Computed minimum direct gaps of crystals that contain tin

This log entry collects the minimum direct gaps of 6 crystals that contain tin, calculated at the B3LYP level in the unnamed code. The geometries used here come from an earlier relaxation with PBEsol. The mean atomic mass follows from the formula alone and is not an output of the runs.

```
crystal              mean atomic mass (u)  minimum direct gap (eV)
Si3SnO8 (Cmmm)                       27.6                    5.699
SnO2 (I-42d)                         50.2                    4.135
SiGeSn2O8 (Cmm2)                     38.8                    3.622
Ba2Ti3SnO9 (P4/mmm)                  45.4                    3.023
ZnSnO2 (P3m1)                        54.0                    1.609
SnPb3Te2Se2 (R3m)                   144.2                    1.092
```

The largest minimum direct gap in the table belongs to Si3SnO8 (5.699 eV), the smallest minimum direct gap to SnPb3Te2Se2 (1.092 eV). As a rule, though with exceptions, the mean atomic mass is lower in crystals whose minimum direct gap is larger. Compared with SiGeSn2O8, SnO2 has a larger minimum direct gap, 4.135 eV against 3.622 eV, and nevertheless a higher mean atomic mass, 50.2 u against 38.8 u. Caveat: calculations of this kind say nothing about whether each of these crystals can be made. Some exist only on paper.